We report the calculated density of states near the Fermi level, distance to the site's neighbours and maximum atomic spin moment of 6 point defects in crystals that contain vanadium. All values come from PBE runs in Quantum ESPRESSO 7.5.

```
crystal,crystal structure,defect,DOS within 0.4 eV of the Fermi level (states/eV per atom),mean distance to neighbours (Å),max. spin moment of an atom (μB)
VO2,rutile,12.5% Cr,0.615,1.9487,0.78
VTl2CS,P-6m2,7.14% Pb,0.521,2.7193,1.00
VSe2,–,"12.5% Br, sheet",0.551,2.6293,1.04
V6Ni16Si7,Fm-3m,"Sb-doped, cell of 29 atoms",0.927,2.3861,1.06
VB2,P6/mmm,"Fe-doped, cell of 24 atoms",0.426,2.2925,1.94
VCo2Sn,Heusler,"Mn-doped, cell of 32 atoms",0.812,2.6330,3.47
```

No consistent trend connects the distance to the site's neighbours with the maximum atomic spin moment here. VSe2 with 12.5% Br and Mn-doped VCo2Sn have nearly the same distance to the site's neighbours (2.6293 Å and 2.6330 Å) but clearly different maximum atomic spin moments (1.04 μB and 3.47 μB). At the extremes of maximum atomic spin moment lie Mn-doped VCo2Sn, with 3.47 μB, and VO2 with 12.5% Cr, with 0.78 μB.